**Computed band gaps: crystals that contain yttrium**

In the table, 12 crystals that contain yttrium are given with their band gaps, which were obtained from PBE+rVV10L calculations in VASP. The crystal structures had been relaxed with PBE before these calculations. The mean atomic mass is not a calculated result but follows from the formula.

```
crystal                   band gap (eV)  mean atomic mass (u)
Y2O3 (R-3m)                        1.72                 45.16
YAlO3 (cubic perovskite)           2.82                 32.78
YNi2B2C (I4/mmm)                   0.00                 39.99
YScInN3 (Imm2)                     1.16                 48.45
YScGa2N4 (R3m)                     0.73                 41.17
YFeNi4C8 (F-43m)                   0.00                 33.97
YFeNi4N8 (F-43m)                   0.00                 35.11
YAlO3 (R32)                        4.05                 32.78
YFeNi4O8 (F-43m)                   0.00                 36.25
YAlInN3 (P3m1)                     1.58                 45.45
Y6ScInN8 (P2/m)                    0.49                 50.33
YFeNi4Se8 (F-43m)                  0.00                 72.24
```

In this table, mean atomic mass and band gap do not appear to be related in any clear way. The 3 crystals that contain aluminium have a mean band gap of 2.82 eV, the others one of 0.46 eV.

These results do not indicate which of the crystals can be made. Some of them have so far existed only on paper.